**Properties of crystals that contain gallium: volume per atom, maximum atomic spin moment, Fermi velocity and density of states near the Fermi level**

The table below lists the volume per atom, maximum atomic spin moment, Fermi velocity and density of states near the Fermi level of 16 crystals that contain gallium, calculated with PBEsol in VASP 6.6.1.

| crystal | structure | volume per atom (Å³) | max. spin moment of an atom (μB) | mean Fermi velocity (×10⁵ m/s) | DOS within 0.2 eV of the Fermi level (states/eV per atom) |
|---|---|---|---|---|---|
| GaNi3 | Cu3Au type | 10.988 | 0.26 | 2.33 | 0.941 |
| MnGa2Co | P4/mmm | 12.100 | 2.36 | 4.25 | 0.445 |
| GaFe2Ru | Heusler | 12.369 | 2.15 | 2.22 | 1.073 |
| GaFe2Ir | Heusler | 12.585 | 2.21 | 2.76 | 1.128 |
| AlGaCoPd | P4mm | 12.789 | 0.48 | 5.22 | 0.460 |
| GaFe2Au | Heusler | 13.353 | 2.28 | 3.12 | 0.946 |
| VGaPt2 | Heusler | 14.604 | 1.44 | 2.60 | 1.173 |
| MnGa2Si | Heusler | 15.234 | 3.22 | 3.92 | 0.830 |
| ScCrGa2 | P4/mmm | 15.666 | 2.37 | 3.19 | 0.685 |
| Ti3Ga | Fm-3m | 15.720 | 0.79 | 2.07 | 1.219 |
| MnGaPt | half-Heusler | 17.093 | 3.62 | 3.02 | 1.045 |
| ErGa3 | Cu3Au type | 18.083 | 2.48 | 1.36 | 2.322 |
| LaMnGa2 | P4/mmm | 18.817 | 3.20 | 2.97 | 0.825 |
| ErScGaAu | F-43m | 20.416 | 2.50 | 1.52 | 1.758 |
| ErYGaCd | F-43m | 23.522 | 2.45 | 1.37 | 1.889 |
| Eu3Ga | Fm-3m | 27.237 | 6.81 | 2.36 | 0.984 |

Among these crystals, Eu3Ga shows the largest maximum atomic spin moment (6.81 μB), while GaNi3 shows the smallest (0.26 μB). Crystals with a larger volume per atom generally have a larger maximum atomic spin moment as well. The tendency does not hold for Ti3Ga and MnGa2Co: Ti3Ga has the larger volume per atom of the two, 15.720 Å³ against 12.100 Å³, but its maximum atomic spin moment, 0.79 μB, is smaller than that of MnGa2Co, 2.36 μB. In the case of ErYGaCd and MnGa2Si, too, the expected relation does not hold. The volume per atom of ErYGaCd is larger (23.522 Å³ versus 15.234 Å³ for MnGa2Si), but the maximum atomic spin moment of ErYGaCd is smaller (2.45 μB versus 3.22 μB).